Survey of surface energy and band gap in films with (10-10) faces that contain oxygen

We ran PBEsol calculations in the unnamed plane-wave code for 10 films with (10-10) faces that contain oxygen. The table gives the resulting surface energy and band gap for each of them.

```
crystal,crystal structure,film,surface energy (J/m²),band gap (eV)
GaCuO2(10-10),R-3m,5.1 Å,1.3,0.000
MgZnO2(10-10),R-3m,3.5 Å,1.6,1.490
Ti6NO(10-10),P-31c,8.9 Å,2.2,0.000
LaYO3(10-10),R32,3.5 Å,0.7,3.237
MgZn2Cd3O6(10-10),P31m,10.1 Å,0.7,0.940
ZnO(10-10),wurtzite,14.0 Å,1.0,0.794
ZrO(10-10),P-62m,7.6 Å,2.3,0.000
AlCuO2(10-10),P6_3/mmc,4.9 Å,1.0,1.491
Y2CO(10-10),R-3m,6.0 Å,2.2,0.000
Hf2CO(10-10),R-3m,3.7 Å,2.6,0.000
```

On the whole, the band gap and the surface energy run against each other: where the band gap is larger, the surface energy tends to be lower. Compare MgZnO2(10-10) with ZnO(10-10): the band gap is larger for MgZnO2(10-10) (1.490 eV against 0.794 eV), while the surface energy is higher (1.6 J/m² against 1.0 J/m²). For the 3 entries that contain zinc, the mean surface energy comes to 1.1 J/m², while the remaining crystals average 1.8 J/m².